Calculated formation energy and density of states near the Fermi level for crystals that contain nitrogen

Here you find calculated formation energy and density of states near the Fermi level for 17 crystals that contain nitrogen. The method is PBEsol, and the program is ABINIT 10.8.3. No calculation is needed for the mean atomic mass. The formula gives it.

| crystal | mean atomic mass (u) | formation energy (eV/atom) | DOS within 0.2 eV of the Fermi level (states/eV per atom) |
|---|---|---|---|
| TaN (P-62m) | 97.48 | -1.392 | 0.09 |
| AlC2N (Pmm2) | 16.25 | 0.345 | 0.10 |
| TaNbN2 (P-3m1) | 75.47 | -1.328 | 0.19 |
| HfTiCN (R3m) | 63.09 | -1.477 | 0.29 |
| HfTaCN (P4/mmm) | 96.36 | -1.272 | 0.31 |
| HfNb4C2N3 (R3m) | 61.62 | -1.118 | 0.33 |
| ZrHfTiN3 (I4mm) | 59.93 | -1.927 | 0.34 |
| Zr2HfTaN4 (P-6m2) | 74.74 | -1.759 | 0.36 |
| Zr4Al2CN (P-3m1) | 55.61 | -0.972 | 0.38 |
| Hf2TiNbN4 (Cmmm) | 69.22 | -1.760 | 0.40 |
| LaNiBN (P4/nmm) | 55.60 | -1.047 | 0.43 |
| VWN2 (Imm2) | 65.70 | -0.965 | 0.49 |
| Ti3MoN4 (Pmmm) | 36.95 | -1.577 | 0.50 |
| ScTaNO (P-6m2) | 63.98 | -1.977 | 0.53 |
| TaMo2N3 (P-62m) | 69.15 | -0.820 | 0.53 |
| MnN (rock salt) | 34.47 | -0.388 | 0.61 |
| TaN (zinc blende) | 97.48 | -0.838 | 0.65 |

The density of states near the Fermi level does not tell you much about the formation energy here. We see no clear trend.